## Density, Debye temperature and lattice parameter c of crystals of space group P4/nmm that contain carbon, computed values

Listed here are 9 crystals of space group P4/nmm that contain carbon together with their density, Debye temperature and lattice parameter c, which were computed with MACE-MPA-0 using MACE.

| crystal | density (g/cm³) | elastic Debye temperature (K) | c (Å) |
|---|---|---|---|
| ZrNbCN | 7.4 | 656.07 | 9.217 |
| ZrNbC2 | 7.0 | 723.61 | 9.216 |
| HfTaC2 | 13.5 | 596.44 | 9.101 |
| HfTiC2 | 9.0 | 667.28 | 8.998 |
| TaNbC2 | 10.9 | 626.27 | 8.983 |
| NbWC | 12.0 | 464.87 | 7.814 |
| NbMoC | 8.5 | 553.09 | 7.742 |
| NbVC | 7.0 | 656.06 | 7.420 |
| TiVC | 5.3 | 750.64 | 7.358 |

There is a general tendency for the density to be lower in crystals whose Debye temperature is higher. The tendency does not hold for every pair. HfTiC2 has the higher Debye temperature (667.28 K against 656.06 K for NbVC), yet its density of 9.0 g/cm³ is higher than that of NbVC, at 7.0 g/cm³. The comparison of TaNbC2 with NbMoC yields an exception too, because the Debye temperature of TaNbC2 is higher (626.27 K against 553.09 K) and yet its density is higher, 10.9 g/cm³ as opposed to 8.5 g/cm³ for NbMoC. Of all the crystals in the table, HfTaC2 shows the highest density (13.5 g/cm³) and TiVC the lowest (5.3 g/cm³).